The table lists the minimum optical phonon frequency, Young's modulus and bulk modulus of 14 crystals that contain cobalt, calculated with MACE-MPA-0 in MACE.

```json
[
  {"crystal": "FeCoB2", "structure": "P2_1/m", "min. optical phonon at Γ (cm⁻¹)": 173.45, "Young's modulus (GPa)": 378.9, "bulk modulus (GPa)": 267.36},
  {"crystal": "CoW7", "structure": "Cmmm", "min. optical phonon at Γ (cm⁻¹)": 98.10, "Young's modulus (GPa)": 300.7, "bulk modulus (GPa)": 305.70},
  {"crystal": "TiCo2Ni", "structure": "P4/mmm", "min. optical phonon at Γ (cm⁻¹)": 173.92, "Young's modulus (GPa)": 292.2, "bulk modulus (GPa)": 214.68},
  {"crystal": "Co6NiRu", "structure": "Pm", "min. optical phonon at Γ (cm⁻¹)": 88.49, "Young's modulus (GPa)": 282.0, "bulk modulus (GPa)": 208.73},
  {"crystal": "TiNbCo8W2", "structure": "R3m", "min. optical phonon at Γ (cm⁻¹)": 69.85, "Young's modulus (GPa)": 233.8, "bulk modulus (GPa)": 215.87},
  {"crystal": "MnFe2Co4Ni5", "structure": "Pmm2", "min. optical phonon at Γ (cm⁻¹)": 107.04, "Young's modulus (GPa)": 233.2, "bulk modulus (GPa)": 178.31},
  {"crystal": "GdCo2SiGe", "structure": "I4mm", "min. optical phonon at Γ (cm⁻¹)": 109.13, "Young's modulus (GPa)": 188.2, "bulk modulus (GPa)": 129.03},
  {"crystal": "Co2Pd5Pt", "structure": "Pm", "min. optical phonon at Γ (cm⁻¹)": 75.77, "Young's modulus (GPa)": 179.7, "bulk modulus (GPa)": 178.46},
  {"crystal": "CoPd3Si4", "structure": "Pm", "min. optical phonon at Γ (cm⁻¹)": 83.80, "Young's modulus (GPa)": 171.0, "bulk modulus (GPa)": 156.03},
  {"crystal": "KYCo2O6", "structure": "P4/mmm", "min. optical phonon at Γ (cm⁻¹)": -96.72, "Young's modulus (GPa)": 153.4, "bulk modulus (GPa)": 142.40},
  {"crystal": "Ti3Co2Ni2Si5", "structure": "Pmm2", "min. optical phonon at Γ (cm⁻¹)": 78.48, "Young's modulus (GPa)": 133.8, "bulk modulus (GPa)": 147.85},
  {"crystal": "CoCu2Ag", "structure": "P6/mmm", "min. optical phonon at Γ (cm⁻¹)": -71.09, "Young's modulus (GPa)": 91.2, "bulk modulus (GPa)": 88.07},
  {"crystal": "CoPd2IrGe2", "structure": "P4/nmm", "min. optical phonon at Γ (cm⁻¹)": 21.03, "Young's modulus (GPa)": 84.3, "bulk modulus (GPa)": 154.91},
  {"crystal": "SrCoSO", "structure": "Cmcm", "min. optical phonon at Γ (cm⁻¹)": 20.85, "Young's modulus (GPa)": 78.4, "bulk modulus (GPa)": 65.95}
]
```

The table shows a tendency for the bulk modulus to rise with the Young's modulus. GdCo2SiGe and CoPd2IrGe2 are one exception. GdCo2SiGe has the higher Young's modulus of the two, 188.2 GPa compared with 84.3 GPa, while its bulk modulus, 129.03 GPa, is lower than that of CoPd2IrGe2, 154.91 GPa. The highest and lowest values of the Young's modulus are those of FeCoB2 (378.9 GPa) and SrCoSO (78.4 GPa). Imaginary phonon frequencies are listed in the table as negative numbers. Their presence shows that the structure, as given, is not stable.